## Calculated values for crystals of space group I4/mmm, elastic constant C33 and transverse speed of sound

Using MACE-MPA-0 in MACE 0.3.16, we computed the elastic constant C33 and transverse speed of sound of 9 crystals of space group I4/mmm. The table summarizes what came out.

| crystal | C33 (GPa) | transverse speed of sound (km/s) |
|---|---|---|
| Sn4PbSe5 | 106.79 | 1.8 |
| K5Sr2As3 | 29.31 | 2.0 |
| K2PdF4 | 69.94 | 2.1 |
| Ba3Ru2O7 | 186.87 | 2.6 |
| Hf2MoN3 | 538.33 | 3.0 |
| GaNi7P2 | 249.33 | 3.1 |
| Co2Ir | 372.38 | 3.1 |
| NbAs2 | 293.74 | 3.3 |
| LaY3P4 | 191.25 | 3.5 |

- The table shows a positive tendency between transverse speed of sound and elastic constant C33. A higher transverse speed of sound mostly comes with a higher elastic constant C33.
- A counterexample: LaY3P4 (transverse speed of sound 3.5 km/s, elastic constant C33 191.25 GPa) and Hf2MoN3 (transverse speed of sound 3.0 km/s, elastic constant C33 538.33 GPa). The transverse speed of sound of LaY3P4 is higher, yet its elastic constant C33 is lower.
- Of the crystals listed, LaY3P4 has the highest transverse speed of sound (3.5 km/s) and Sn4PbSe5 has the lowest transverse speed of sound (1.8 km/s).